## Table of volume per atom and density for crystals of space group P-3m1

The table lists the volume per atom and density of 14 crystals of space group P-3m1, which we calculate with PET-OMat-S in UPET. The column of mean atomic masses needs no calculation, since the formula fixes it.

```
crystal     volume per atom (Å³)  mean atomic mass (u)  density (g/cm³)
VCo2N3                     8.303                  35.1              7.0
Sc2BN3                     9.481                  23.8              4.2
Sc2TiN3                   10.767                  30.0              4.6
Zr2NbO6                   11.011                  41.3              6.2
Mn2CdSnO6                 12.495                  43.7              5.8
Al3Ni2                    13.803                  39.7              4.8
Ba3MgNb2O9                14.268                  51.1              5.9
NiAg                      14.361                  83.3              9.6
TiAl2Pt3                  15.258                 114.5             12.5
TiMoSe2                   16.930                  75.4              7.4
BaSrPt2P2                 23.502                 112.8              8.0
MgHfCu2Se4                24.017                  80.7              5.6
In2CuAuSn4                26.478                 120.6              7.6
CaMg2Sb2                  28.883                  66.4              3.8
```

The volume per atom is largest for CaMg2Sb2, at 28.883 Å³, and smallest for VCo2N3, at 8.303 Å³. Sorting the rows by volume per atom shows that the mean atomic mass mostly grows along with it, so a larger volume per atom tends to mean a higher mean atomic mass. CaMg2Sb2 and TiAl2Pt3 go against this tendency: CaMg2Sb2 has the larger volume per atom (28.883 Å³ against 15.258 Å³), yet its mean atomic mass is lower, 66.4 u against 114.5 u. We split the table into the 3 crystals that contain nitrogen and the others. The mean volume per atom is 9.517 Å³ for the first group and 18.273 Å³ for the second.